### Computed gap between filled and empty levels and maximum shift of a host atom across zirconium vacancies

Below are the gap between filled and empty levels and maximum shift of a host atom for 13 zirconium vacancies, calculated with PBEsol as implemented in the unnamed plane-wave code.

<table>
<tr><th>crystal</th><th>crystal structure</th><th>defect</th><th>gap between filled and empty levels (eV)</th><th>max. shift of a host atom (Å)</th></tr>
<tr><td>ScZrAgS4</td><td>Imma</td><td>Zr vacancy, cell of 27 atoms</td><td>0.000</td><td>0.2</td></tr>
<tr><td>MgZr2PbS6</td><td>Pmm2</td><td>Zr vacancy, cell of 29 atoms</td><td>1.200</td><td>1.8</td></tr>
<tr><td>ZrO2</td><td>I4_1/amd</td><td>Zr vacancy, cell of 29 atoms</td><td>0.320</td><td>0.4</td></tr>
<tr><td>ZrSeS</td><td>–</td><td>Zr vacancy (next to 2 S and 4 Se), sheet, cell of 35 atoms</td><td>0.715</td><td>0.8</td></tr>
<tr><td>ZrHfO4</td><td>I-4m2</td><td>Zr vacancy, cell of 29 atoms</td><td>0.228</td><td>0.3</td></tr>
<tr><td>BaZrS3</td><td>Pnma</td><td>Zr vacancy, cell of 39 atoms</td><td>0.742</td><td>1.9</td></tr>
<tr><td>Sr2ZrTiO6</td><td>I4/m</td><td>Zr vacancy, cell of 39 atoms</td><td>0.000</td><td>0.6</td></tr>
<tr><td>Ba4Zr3SnO12</td><td>P4/mmm</td><td>Zr vacancy (site 1 of 2), cell of 39 atoms</td><td>0.000</td><td>0.2</td></tr>
<tr><td>ZrPI</td><td>–</td><td>Zr vacancy, sheet, cell of 35 atoms</td><td>0.354</td><td>1.9</td></tr>
<tr><td>ZrTi3O8</td><td>Pmm2</td><td>Zr vacancy, cell of 47 atoms</td><td>1.965</td><td>1.1</td></tr>
<tr><td>ZrHfSi2O8</td><td>I-4m2</td><td>Zr vacancy, cell of 47 atoms</td><td>0.000</td><td>0.3</td></tr>
<tr><td>ZrHf2TiO8</td><td>P-42m</td><td>Zr vacancy, cell of 47 atoms</td><td>0.000</td><td>0.3</td></tr>
<tr><td>Y2Zr2O7</td><td>Fd-3m</td><td>Zr vacancy, cell of 43 atoms</td><td>0.000</td><td>0.2</td></tr>
</table>

Crystals with a larger gap between filled and empty levels tend to have a larger maximum shift of a host atom as well, though the trend is not strict. The trend breaks for the Zr vacancy in ZrHfO4 relative to the Zr vacancy in Sr2ZrTiO6, where a larger gap between filled and empty levels (0.228 eV rather than 0.000 eV) comes with a maximum shift of a host atom that is smaller, namely 0.3 Å rather than 0.6 Å. A further case that does not fit is the Zr vacancy in ZrTi3O8 compared with the Zr vacancy in ZrPI: even with the larger gap between filled and empty levels of the two, 1.965 eV against 0.354 eV, the Zr vacancy in ZrTi3O8 shows a smaller maximum shift of a host atom of 1.1 Å, while the Zr vacancy in ZrPI sits at 1.9 Å.